# Point defects in crystals that contain aluminium: calculated change in volume per atom and distance to the site's neighbours

The table below summarises the change in volume per atom and distance to the site's neighbours of 14 point defects in crystals that contain aluminium. All values were obtained from PET-OMat-S+D3(BJ) calculations performed in UPET.

```
crystal      crystal structure                                                               defect  change in volume (%)  mean distance to neighbours (Å)
Al2In3As5                   Cm                                           Te-doped, cell of 30 atoms                 1.842                           2.8246
AlAs                      Imm2  Pb-doped, −1.5% biaxial strain in the (110) plane, cell of 32 atoms                 1.152                           2.6950
AlGa2As3                    Pm                                           Te-doped, cell of 24 atoms                 2.575                           2.6823
AlGa5Sb2As4                 Cm                                           Cd-doped, cell of 24 atoms                 1.280                           2.6397
LaAlO3                    Imma                                           Zr-doped, cell of 40 atoms                -0.856                           2.5937
GaAlAs2                  P-4m2                                           Cd-doped, cell of 32 atoms                 1.317                           2.5916
AlAgS2                    P3m1                                                                25% P                -0.633                           2.5709
Al4SbAs2P                   Pm                                           Ge-doped, cell of 32 atoms                -1.276                           2.4325
AlGa5Sb6                  C222                                                             16.7% Si                -4.796                           2.4222
LuAl2BiO6                   R3                                           Ge-doped, cell of 40 atoms                -0.724                           2.2702
AlGa4As5                   I-4                                           Be-doped, cell of 40 atoms                -1.635                           2.2609
AlRhO3                P6_3/mmc                                                              5.56% N                 0.099                           1.9897
AlInO3                     R3c                                           Ge-doped, cell of 40 atoms                -1.133                           1.9869
Al3GaO6                     R3                                           Si-doped, cell of 40 atoms                -2.094                           1.8455
```

Te-doped Al2In3As5 shows the largest distance to the site's neighbours of the set (2.8246 Å). At the other end lies Si-doped Al3GaO6, with 1.8455 Å. On the whole, the data show a positive tendency, with a larger distance to the site's neighbours mostly found alongside a larger change in volume per atom. Comparing AlRhO3 with 5.56% N with Ge-doped Al4SbAs2P illustrates a departure from the trend. With a change in volume per atom of 0.099 % against -1.276 %, AlRhO3 with 5.56% N might be expected to follow the pattern, yet its distance to the site's neighbours of 1.9897 Å is smaller than the 2.4325 Å found for Ge-doped Al4SbAs2P. The 5 crystals that contain oxygen have a mean distance to the site's neighbours of 2.1372 Å, compared with 2.5689 Å for the remainder.